Elastic constant C12 and Debye temperature for crystals of space group R3

The table below lists the elastic constant C12 and Debye temperature of 7 crystals of space group R3, all calculated with MACE-MPA-0+D3(BJ) in MACE 0.3.16.

```
crystal    C12 (GPa)  elastic Debye temperature (K)
ScAl3O6       165.62                         854.28
LaAl2GaO6     144.01                         592.98
Y3GaO6        139.57                         457.43
Li2TaPO6      126.59                         478.93
ScAlBi2O6     112.51                         393.11
Al3GaS6        80.62                         466.48
ZrCdAu6S6      26.25                         149.08
```

As a rule, the Debye temperature and the elastic constant C12 rise together here, although the rule need not hold for every pair. Not every pair follows this. Although Li2TaPO6 has a higher Debye temperature than Y3GaO6 (478.93 K against 457.43 K), its elastic constant C12 is lower (126.59 GPa against 139.57 GPa). Of the crystals in the table, ScAl3O6 has the highest Debye temperature, 854.28 K, and ZrCdAu6S6 the lowest, 149.08 K.